## Calculated distance to the site's neighbours and change in volume per atom of palladium-doped crystals

The table lists the distance to the site's neighbours and change in volume per atom of 6 palladium-doped crystals, which we calculate with PBEsol in the unnamed plane-wave code.

```
crystal	crystal structure	defect	mean distance to neighbours (Å)	change in volume (%)
Cu3Pt	Cu3Au type	Pd-doped, cell of 32 atoms	2.59	-0.106
Al2Ni3Cu3	P-4m2	Pd-doped, cell of 32 atoms	2.57	1.373
PtMo3	Pm-3n	Pd-doped, cell of 32 atoms	2.77	-0.107
InSb	zinc blende	Pd-doped, cell of 32 atoms	2.56	-2.363
AgPt3	Cu3Au type	Pd-doped, cell of 32 atoms	2.78	-0.089
GaCuTe2	R3m	Pd-doped, cell of 28 atoms	2.58	0.563
```

Sorting by change in volume per atom leaves the distance to the site's neighbours without a clear pattern. We split the table into the 3 crystals that contain platinum and the others. The mean distance to the site's neighbours is 2.71 Å for the first group and 2.57 Å for the second. The distance to the site's neighbours ranges from 2.56 Å for Pd-doped InSb to 2.78 Å for Pd-doped AgPt3.